## Crystals of space group I4/mcm that contain silicon: calculated lattice parameter a and density

This table gives lattice parameter a and density for 6 crystals of space group I4/mcm that contain silicon. The values are not measured. They were calculated with PET-MAD-S 1.6, using UPET. The mean atomic mass follows from the chemical formula alone, so it is not a calculated result.

```
crystal  a (Å)  density (g/cm³)  mean atomic mass (u)
Ta5Si3    6.52           13.036                   124
Mo5SiB2   6.01            8.707                    66
V4MoSi3   9.42            6.007                    48
Zr2Si     6.66            5.951                    70
La5Si3    7.98            5.893                    97
NbV4Si3   9.52            5.804                    48
```

The table shows a tendency for the density to decrease as the lattice parameter a increases. Some crystals do not fit this tendency. Ta5Si3 and Mo5SiB2 do not follow this tendency. Ta5Si3 has the larger lattice parameter a (6.52 Å against 6.01 Å), but its density is higher (13.036 g/cm³ against 8.707 g/cm³). Among these crystals, the density ranges from 5.804 g/cm³ for NbV4Si3 to 13.036 g/cm³ for Ta5Si3.